Crystals of space group R-3m, basal-plane product of resistivity and mean free path and basal-plane Drude plasma energy

Below are basal-plane product of resistivity and mean free path and basal-plane Drude plasma energy for 7 crystals of space group R-3m. The values were computed with rev-vdW-DF2, using VASP 6.6.1. Mean atomic mass is fixed by the formula and is not a calculated quantity.

| crystal | mean atomic mass (u) | basal-plane product of resistivity and mean free path (×10⁻¹⁶ Ω m²) | basal-plane Drude plasma energy (eV) |
|---|---|---|---|
| NaMg2As2 | 44.29 | 67.9 | 1.7 |
| MnS2 | 39.69 | 21.4 | 2.5 |
| NaSn2As2 | 82.05 | 27.4 | 3.1 |
| NaAl2As2 | 45.36 | 26.1 | 3.6 |
| VS2 | 38.35 | 9.9 | 4.3 |
| NbS2 | 52.34 | 9.8 | 5.1 |
| TaS2 | 81.69 | 9.6 | 5.6 |

In most cases, the higher the basal-plane Drude plasma energy, the smaller the basal-plane product of resistivity and mean free path. Against the tendency: basal-plane Drude plasma energy 3.1 eV for NaSn2As2 and 2.5 eV for MnS2, basal-plane product of resistivity and mean free path 27.4 ×10⁻¹⁶ Ω m² and 21.4 ×10⁻¹⁶ Ω m². The basal-plane product of resistivity and mean free path of NaSn2As2 is thus larger despite its higher basal-plane Drude plasma energy.